Crystals of three elements: minimum direct gap and effective electron mass

In this experiment 15 crystals of three elements were calculated with GLLB-SC in GPAW 26.7.0, and their minimum direct gap and effective electron mass are set out below. No relaxation was performed at this stage. The structures had already been relaxed with PBE+D3(BJ).

```
crystal   structure  minimum direct gap (eV)  electron mass (mₑ)
MgZnS10        C2/m                     2.09               2.205
TiSnS4         P3m1                     1.30               0.789
ZrSnS4         P3m1                     2.47               0.641
ZrSeS          P3m1                     2.08               0.592
MoSeS         P-6m2                     1.11               0.592
HfSnS4         P3m1                     2.56               0.583
Hf3SnS8       P-3m1                     2.56               0.574
W4Se3S5        P3m1                     1.50               0.562
Hf2Se3S        P3m1                     1.95               0.495
PtSnS4         C2/m                     1.67               0.420
Cd2BrCl3       P3m1                     4.96               0.401
Mg2BrCl3       P3m1                     7.93               0.394
ZnCd2Br6      P-3m1                     4.71               0.311
ZrGeTe4      Cmc2_1                     0.50               0.298
PbBi4Te7      P-3m1                     0.70               0.139
```

The effective electron mass and the minimum direct gap show no evident connection here. Each step down the group gives a lower value of effective electron mass: TiSnS4 0.789 mₑ, ZrSnS4 0.641 mₑ, HfSnS4 0.583 mₑ. Averaged over the 10 crystals that contain sulfur, the effective electron mass is 0.745 mₑ, against 0.309 mₑ for the others.